Table of computed mean nearest-neighbour distance and formation energy for crystals of space group Cm that contain selenium

We compute the mean nearest-neighbour distance and formation energy of 10 crystals of space group Cm that contain selenium with rVV10, using the unnamed code, and collect the results in the table below. The mean atomic mass does not come from the calculations but follows directly from the formula.

```
crystal        mean atomic mass (u)  mean nearest-neighbour distance (Å)  formation energy (eV/atom)
Sc4Te2SeS3                    61.02                                 2.68                      −1.640
Ga2SeS                        62.62                                 2.41                      −0.649
Zr3TiSe4S4                    63.81                                 2.58                      −1.430
MoSnSe2S2                     72.79                                 2.50                      −0.422
WGeSe2S2                      79.76                                 2.43                      −0.364
WSnSe2S2                      87.44                                 2.50                      −0.393
WPbSe2S2                     102.18                                 2.52                      −0.341
GeSb2Te2Se2                  104.18                                 2.88                      −0.155
GeSnSb4Te4Se4                107.48                                 2.91                      −0.188
W2Te3Se                      138.24                                 2.67                      −0.080
```

With −0.080 eV/atom, W2Te3Se reaches the highest formation energy of the set. Sc4Te2SeS3 marks the other end with −1.640 eV/atom. A higher formation energy mostly goes with a higher mean atomic mass in this set. The trend does not hold for Ga2SeS and Zr3TiSe4S4. Although the formation energy of Ga2SeS is higher (−0.649 eV/atom against −1.430 eV/atom), its mean atomic mass is lower (62.62 u against 63.81 u).